# Calculated ionisation energy, band gap and electron affinity for films with (11-20) faces that contain arsenic

The table lists the ionisation energy, band gap and electron affinity of 8 films with (11-20) faces that contain arsenic, calculated with LDA in VASP. The crystal structures were relaxed with PBE before these calculations.

```
crystal            crystal structure    film  ionisation energy (eV)  band gap (eV)  electron affinity (eV)
AlGaSbAs(11-20)                 P3m1   6.3 Å                   5.273            0.5                     4.8
GaAs(11-20)                 wurtzite  12.2 Å                   5.219            0.8                     4.4
Al3GaInAs5(11-20)                R3m   6.2 Å                   5.423            0.4                     5.1
InAs(11-20)                 wurtzite   8.7 Å                   5.306            0.9                     4.4
AlIn2As3(11-20)                 P3m1   6.4 Å                   5.312            0.5                     4.8
BeSnAs2(11-20)                   R3m   8.0 Å                   5.123            0.3                     4.8
GaAlAs2(11-20)                   R3m   4.1 Å                   5.639            1.7                     4.0
Al2AsP(11-20)                    R3m   7.9 Å                   5.729            1.2                     4.5
```

GaAlAs2(11-20) has the largest band gap in the table, 1.7 eV, and BeSnAs2(11-20) has the smallest band gap, 0.3 eV. The band gap and the electron affinity tend to move in opposite directions: a larger band gap usually comes with a smaller electron affinity. Al2AsP(11-20) and GaAs(11-20) run counter to this tendency. The band gap of Al2AsP(11-20) (1.2 eV) exceeds that of GaAs(11-20) (0.8 eV), whereas the electron affinity of Al2AsP(11-20) (4.5 eV) is larger than that of GaAs(11-20) (4.4 eV).